A computational survey of volume per atom and bulk modulus in crystals that contain ytterbium

For 6 crystals that contain ytterbium, the table lists the volume per atom and bulk modulus as computed with PBEsol. I ran all calculations in VASP.

```
crystal,structure,volume per atom (Å³),bulk modulus (GPa)
CaYb,Pmmn,38.909,16.7
YbAl2Sb2,P-3m1,24.862,52.9
YbMg2Sb2,P-3m1,27.435,44.6
YbNiSb,half-Heusler,20.456,80.7
YbYAl2O6,P-3m1,11.431,190.6
Yb3SnO,Pm-3m,20.216,71.5
```

As a rule, though not without exceptions, the crystals with a higher bulk modulus are those whose volume per atom is smaller. Compare YbNiSb and Yb3SnO. The bulk modulus of YbNiSb is higher (80.7 GPa against 71.5 GPa), but its volume per atom is larger (20.456 Å³ against 20.216 Å³), contrary to the tendency.